For 11 crystals that contain zirconium we calculated the volume per atom and density with PBE in VASP, and the table collects those values. Unlike the other values, the mean atomic mass doesn't come from a calculation. The formula fixes it.

| crystal | structure | volume per atom (Å³) | density (g/cm³) | mean atomic mass (u) |
|---|---|---|---|---|
| La3Zr | Fm-3m | 32.3 | 6.5 | 126.99 |
| Zr3Sb2 | Pm-3m | 29.5 | 5.8 | 103.44 |
| ZrS4 | Pm-3m | 24.4 | 3.0 | 43.89 |
| Zr3S2 | I-4m2 | 21.8 | 5.1 | 67.56 |
| Zr5Hf2B | P-3m1 | 21.4 | 8.0 | 102.99 |
| Zr3S2 | R32 | 20.2 | 5.5 | 67.56 |
| Zr2P3 | P-3m1 | 19.4 | 4.7 | 55.07 |
| ZrS | P1 | 19.0 | 5.4 | 61.64 |
| ZrS3 | P6_3/mmc | 17.1 | 4.5 | 46.85 |
| ZrTiN | P4/mmm | 14.4 | 5.9 | 51.03 |
| ZrH5 | P-62m | 6.6 | 4.0 | 16.04 |

The volume per atom spans from 6.6 Å³ for ZrH5 up to 32.3 Å³ for La3Zr. There's a tendency here. Where the mean atomic mass is higher, the volume per atom is usually larger as well. If you compare ZrS with ZrS4, it goes against the trend. ZrS has the higher mean atomic mass (61.64 u against 43.89 u), and still its volume per atom (19.0 Å³) is smaller than that of ZrS4 (24.4 Å³).